Below, 12 crystals of space group P31m that contain arsenic with their lattice parameter a and minimum direct gap, each value calculated at the PBEsol level in VASP.

```json
[
  {"crystal": "Ga5InAs6", "a (Å)": 7.00, "minimum direct gap (eV)": 0.19},
  {"crystal": "Al3GaB2As6", "a (Å)": 6.53, "minimum direct gap (eV)": 0.53},
  {"crystal": "Al5GaAs2N4", "a (Å)": 5.93, "minimum direct gap (eV)": 0.57},
  {"crystal": "AlGa5As6", "a (Å)": 6.92, "minimum direct gap (eV)": 0.58},
  {"crystal": "Ga6AsN5", "a (Å)": 5.74, "minimum direct gap (eV)": 0.99},
  {"crystal": "Al6SbAs5", "a (Å)": 7.04, "minimum direct gap (eV)": 1.30},
  {"crystal": "Al5GaAs6", "a (Å)": 6.94, "minimum direct gap (eV)": 1.41},
  {"crystal": "Al5InAs6", "a (Å)": 7.02, "minimum direct gap (eV)": 1.46},
  {"crystal": "Al6SbAs3P2", "a (Å)": 6.95, "minimum direct gap (eV)": 1.65},
  {"crystal": "K3As5O9", "a (Å)": 8.29, "minimum direct gap (eV)": 2.98},
  {"crystal": "Rb3As5O9", "a (Å)": 8.34, "minimum direct gap (eV)": 3.01},
  {"crystal": "Cs3As5O9", "a (Å)": 8.46, "minimum direct gap (eV)": 3.13}
]
```

Crystals with a larger minimum direct gap tend to have a larger lattice parameter a as well, though not without exceptions. Compare Ga6AsN5 with Ga5InAs6: minimum direct gap 0.99 eV against 0.19 eV, so Ga6AsN5 has the larger minimum direct gap. Its lattice parameter a, 5.74 Å, is still smaller than the 7.00 Å of Ga5InAs6. In the series K3As5O9 8.29 Å, Rb3As5O9 8.34 Å, Cs3As5O9 8.46 Å, only one element changes, down a group, and lattice parameter a increases each time. The 3 crystals that contain oxygen have a mean lattice parameter a of 8.36 Å, the rest a mean of 6.67 Å. Lattice parameter a ranges from 5.74 Å for Ga6AsN5 to 8.46 Å for Cs3As5O9.